**Ionisation energy, electron affinity and band gap: calculated values for films with (11-20) faces**

For 12 films with (11-20) faces, the ionisation energy, electron affinity and band gap were calculated with PBE0@PBE in GPAW. The results are listed in the table below. Before these calculations, the structures had been relaxed with a different method, r2SCAN.

```
crystal           crystal structure    film  ionisation energy (eV)  electron affinity (eV)  band gap (eV)
Mg3Se2S(11-20)                 P3m1   6.2 Å                     7.0                    2.60            4.4
Cd2HgS3(11-20)                 P3m1   4.1 Å                     6.8                    3.46            3.4
MgTe(11-20)                wurtzite   9.1 Å                     6.8                    2.61            4.2
Zn2CdSe3(11-20)                P3m1   8.2 Å                     6.8                    3.47            3.3
Al2SbP(11-20)                   R3m   4.1 Å                     6.3                    3.06            3.2
Ga3AlAs4(11-20)                P3m1   6.0 Å                     6.1                    3.91            2.2
In2AsP(11-20)                  P3m1   6.3 Å                     6.1                    3.65            2.4
InAlSb2(11-20)                 P3m1   8.9 Å                     5.5                    3.34            2.2
KBiS2(11-20)                   R-3m  12.3 Å                     5.3                    2.03            3.2
CaGaGeH(11-20)                 P3m1   4.2 Å                     4.5                    2.81            1.7
Cs2O(11-20)                    R-3m   6.2 Å                     3.8                    1.05            2.7
Ba2TlPCl2(11-20)              P-6m2   4.4 Å                     3.7                    1.89            1.8
```

Crystals with a larger band gap tend to have a higher ionisation energy. Compare KBiS2(11-20) (band gap 3.2 eV, ionisation energy 5.3 eV) with Ga3AlAs4(11-20) (band gap 2.2 eV, ionisation energy 6.1 eV). The band gap is larger for KBiS2(11-20), but the ionisation energy is lower, contrary to the tendency.